### Results for elemental crystals: volume per atom, density and elastic constant C44

Using VASP with LAK, we computed the volume per atom, density and elastic constant C44 of 14 elemental crystals. The table gives the values.

```
crystal  structure  volume per atom (Å³)  density (g/cm³)  C44 (GPa)
Ir             fcc                14.622             21.8     247.29
Ru             fcc                14.136             11.9     219.20
Rh             fcc                14.499             11.8     161.59
Co             fcc                11.564              8.5     157.91
Ni             fcc                11.156              8.7     143.83
Cr             bcc                11.732              7.4     105.24
Mo             bcc                16.327              9.8      93.38
Si         diamond                20.361              2.3      88.67
Ta             bcc                19.010             15.8      84.70
Ti             fcc                18.200              4.4      73.41
Ge         diamond                24.293              5.0      63.78
Sn         diamond                38.069              5.2      29.69
Au             fcc                19.253             17.0      16.40
Na             bcc                37.252              1.0      11.92
```

- In most cases, the crystals with the higher elastic constant C44 showed the smaller volume per atom.
- Comparing Ir with Ni gave an exception. Ir had a higher elastic constant C44, 247.29 GPa against 143.83 GPa, and still a volume per atom that was larger, 14.622 Å³ against 11.156 Å³.
- Likewise, Ru had a higher elastic constant C44 than Co, 219.20 GPa as opposed to 157.91 GPa, while the volume per atom of Ru was larger than that of Co, 14.136 Å³ as opposed to 11.564 Å³.
- The 7 crystals that have the fcc structure had a mean elastic constant C44 of 145.66 GPa, the others one of 68.20 GPa.